The table lists minimum direct gaps for 15 crystals of space group I4/mmm that contain oxygen, calculated with HSE06 in VASP. These calculations start from structures that had already been relaxed with r2SCAN. Unlike the other columns, the mean atomic mass comes from the formula and was not calculated.

| crystal | minimum direct gap (eV) | mean atomic mass (u) |
|---|---|---|
| Sr2SiO4 | 6.242 | 38.19 |
| Ba2SnO4 | 4.733 | 65.34 |
| Ba2SiO4 | 4.733 | 52.39 |
| Y2MgO4 | 4.721 | 38.02 |
| Mg6CdO7 | 4.644 | 26.45 |
| Ba2GeO4 | 4.580 | 58.76 |
| AlO | 4.310 | 21.49 |
| CaTa2Bi2O9 | 4.123 | 68.85 |
| Ta2PbBi2O9 | 3.966 | 80.79 |
| Ba3PtO4 | 3.156 | 83.88 |
| Sr2PbO4 | 3.111 | 63.78 |
| Ba3In2O6 | 2.818 | 67.06 |
| Bi2SeO2 | 2.179 | 105.79 |
| Ca4Bi2O | 1.772 | 84.90 |
| Bi2TeO2 | 1.722 | 115.51 |

Crystals with a larger minimum direct gap mostly have a lower mean atomic mass. An exception appears with Ba2SnO4 (minimum direct gap 4.733 eV, mean atomic mass 65.34 u) and AlO (minimum direct gap 4.310 eV, mean atomic mass 21.49 u): the crystal with the larger minimum direct gap, Ba2SnO4, has the higher mean atomic mass. The 5 crystals that contain bismuth have a mean minimum direct gap of 2.752 eV. The others average 4.305 eV. With a minimum direct gap of 4.733 eV for Ba2SnO4 and 4.644 eV for Mg6CdO7, the two are close in minimum direct gap. Their mean atomic masses, 65.34 u and 26.45 u, are clearly apart. Sr2SiO4 tops the table in minimum direct gap with 6.242 eV, while Bi2TeO2 comes last with 1.722 eV.